The following 12 films that contain fluorine are shown with surface energy and band gap. The calculations used PBEsol and were run in the unnamed code.

```
crystal	crystal structure	film	surface energy (J/m²)	band gap (eV)
CsAgF3(100)	I4/mcm	9.5 Å	0.279	0.0
Ba6NO3F2(010)	C2/m	5.9 Å	0.486	0.0
LiCu2F5(001)	Cmcm	9.7 Å	0.261	0.0
BaAgSeF(100)	P4/nmm	6.5 Å	0.628	1.1
BaNiF6(11-20)	R-3m	3.7 Å	0.253	1.3
La2SeNF(110)	C2/m	15.1 Å	0.883	2.1
LaOF(0001)	R-3m	6.7 Å	0.882	4.2
K2TiF6(10-10)	P-3m1	19.8 Å	0.192	5.0
NaMgF3(001)	Pnma	5.4 Å	0.623	5.7
CaF2(311)	fluorite	6.5 Å	0.892	6.3
KYF4(11-20)	R-3m	6.0 Å	0.402	6.4
ThNa2F6(10-10)	P-62m	20.7 Å	0.253	6.5
```

CaF2(311) has the highest surface energy in the table, 0.892 J/m². K2TiF6(10-10) has the lowest surface energy, 0.192 J/m². In this table, the surface energy does not clearly track the band gap.